**Computed density and mean nearest-neighbour distance for a set of crystals that contain tellurium**

We calculate the density and mean nearest-neighbour distance of 12 crystals that contain tellurium with PW91, using Quantum ESPRESSO 7.5, and collect the results in the table below. The mean atomic mass is not a result of the calculations. It follows directly from the formula.

| crystal | density (g/cm³) | mean atomic mass (u) | mean nearest-neighbour distance (Å) |
|---|---|---|---|
| PbTe (rock salt) | 7.9 | 167 | 3.28 |
| SnTe (rock salt) | 6.3 | 123 | 3.20 |
| Pb2TeS (P4/mmm) | 7.6 | 144 | 3.16 |
| InTe (rock salt) | 6.5 | 121 | 3.14 |
| SnPbTeS (P4/mmm) | 6.6 | 121 | 3.11 |
| GeTe (rock salt) | 6.1 | 100 | 3.01 |
| CdTe (wurtzite) | 5.5 | 120 | 2.86 |
| Cd2TeSe (P-4m2) | 5.4 | 108 | 2.74 |
| ZnTe (zinc blende) | 5.5 | 96 | 2.67 |
| Hg2TeS (P3m1) | 7.3 | 140 | 2.67 |
| Cd2TeS (P3m1) | 5.2 | 96 | 2.64 |
| Zn2TeS (P3m1) | 4.9 | 73 | 2.44 |

Of all entries, PbTe shows the highest density (7.9 g/cm³) and Zn2TeS the lowest (4.9 g/cm³). Sort the table by mean atomic mass, and the density mostly increases along with it. SnTe and SnPbTeS go against the tendency. The mean atomic mass of SnTe is higher (123 u, compared with 121 u), and still its density is lower: 6.3 g/cm³ compared with 6.6 g/cm³. The volume per atom decides the comparison here. It reaches 32.68 Å³ in SnTe but only 30.62 Å³ in SnPbTeS, so SnTe ends up less dense even with its heavier atoms. Down one group, the density rises steadily: GeTe 6.1 g/cm³, SnTe 6.3 g/cm³, PbTe 7.9 g/cm³.